## Computed surface energy, work function and density of states near the Fermi level of films with (100) faces

For 9 films with (100) faces the surface energy, work function and density of states near the Fermi level were computed with PBE, using CP2K, and the results are listed below.

```
crystal           crystal structure    film  surface energy (J/m²)  work function (eV)  DOS within 0.2 eV of the Fermi level (states/eV per atom)
RuWO4(100)                     Cmmm  13.6 Å                   1.26               5.653                                                      0.612
HfIrSi2(100)                 Pmn2_1   4.0 Å                   1.57               4.643                                                      0.607
Ni3IrSi2Ge2(100)               I4mm   6.9 Å                   0.98               4.623                                                      0.510
NbW2Mo2(100)                   C2/m  19.6 Å                   3.48               4.386                                                      0.624
TaNbC2(100)                    C2/m  15.9 Å                   3.22               4.074                                                      0.385
TiSi(100)                      Cmmm   7.3 Å                   1.59               3.830                                                      0.722
CoB(100)                       Pnma   7.7 Å                   3.06               3.753                                                      0.735
CaSn(100)                      Cmcm   9.6 Å                   0.80               3.327                                                      0.740
Y3Al2(100)                 P4_2/mnm  12.4 Å                   1.19               3.283                                                      1.158
```

Y3Al2(100) has the highest density of states near the Fermi level, at 1.158 states/eV per atom, while TaNbC2(100) has the lowest, at 0.385 states/eV per atom. Crystals with a larger work function tend to have a lower density of states near the Fermi level, though this is a tendency rather than a strict rule.

RuWO4(100) and TaNbC2(100) are a case where the trend breaks. Although RuWO4(100) has the larger work function, at 5.653 eV versus 4.074 eV, its density of states near the Fermi level is higher, at 0.612 states/eV per atom versus 0.385 states/eV per atom. CaSn(100) and Y3Al2(100) almost match in work function (3.327 eV, 3.283 eV), and still the density of states near the Fermi level separates them clearly (0.740 states/eV per atom, 1.158 states/eV per atom).